### Table of calculated ionisation energy, maximum atomic spin moment and electron affinity for films that contain oxygen

The table below lists the ionisation energy, maximum atomic spin moment and electron affinity of 6 films that contain oxygen, calculated at the HISS level with the unnamed plane-wave code. The crystal structures used in these calculations had previously been relaxed at the HSE06 level.

| crystal | crystal structure | film | ionisation energy (eV) | max. spin moment of an atom (μB) | electron affinity (eV) |
|---|---|---|---|---|---|
| CoAs2O6(11-20) | P-31m | 7.2 Å | 9.3 | 2.73 | 4.75 |
| Co2As2O7(110) | C2/m | 5.0 Å | 8.8 | 2.69 | 3.84 |
| NiMoO4(110) | Cmcm | 9.4 Å | 6.9 | 1.77 | 2.98 |
| BaY2NiO5(100) | Immm | 7.5 Å | 5.2 | 1.73 | 1.29 |
| MoO2(111) | fluorite | 8.5 Å | 7.0 | 1.44 | 3.46 |
| Ba2CuP2O8(001) | C2/m | 6.6 Å | 7.4 | 0.80 | 2.64 |

The ionisation energy is highest for CoAs2O6(11-20) (9.3 eV) and lowest for BaY2NiO5(100) (5.2 eV). The electron affinity and the ionisation energy tend to increase together, so that crystals whose electron affinity is larger mostly show a higher ionisation energy. This trend does not hold for every pair, however. Of NiMoO4(110) and Ba2CuP2O8(001), NiMoO4(110) has the larger electron affinity (2.98 eV against 2.64 eV), yet its ionisation energy (6.9 eV) is lower than that of Ba2CuP2O8(001) (7.4 eV).